# Table of electron affinity, ionisation energy, mean nearest-neighbour distance and minimum direct gap for films with (001) faces

The table below gives the electron affinity, ionisation energy, mean nearest-neighbour distance and minimum direct gap of 8 films with (001) faces, which I calculated with PBE in the unnamed plane-wave code.

```
crystal        crystal structure    film  electron affinity (eV)  ionisation energy (eV)  mean nearest-neighbour distance (Å)  minimum direct gap (eV)
AgReO4(001)               I4_1/a   5.8 Å                   5.005                     7.5                                 1.87                     2.54
AgP2(001)                 P2_1/c  14.5 Å                   4.880                     5.2                                 2.29                     0.38
TiO2(001)               I4_1/amd  14.6 Å                   4.796                     6.2                                 1.94                     1.78
SnF2(001)               P4_12_12  19.3 Å                   2.595                     6.0                                 2.11                     3.74
RbF(001)               rock salt   8.6 Å                   0.875                     5.7                                 2.84                     4.83
Mg3Zn2O5(001)               Immm  15.1 Å                   4.480                     5.7                                 2.09                     1.29
SrMoO4(001)               I4_1/a  12.2 Å                   3.535                     7.2                                 1.92                     3.63
RbBiO2(001)                 C2/c   7.6 Å                   2.279                     4.4                                 2.29                     2.08
```

I find the largest value of mean nearest-neighbour distance for RbF(001), 2.84 Å, and the smallest for AgReO4(001), 1.87 Å. Where the mean nearest-neighbour distance is larger, the ionisation energy tends to be lower. The tendency does not hold for RbF(001) and AgP2(001). Although RbF(001) has the larger mean nearest-neighbour distance, 2.84 Å compared with 2.29 Å, its ionisation energy of 5.7 eV is higher than the 5.2 eV of AgP2(001).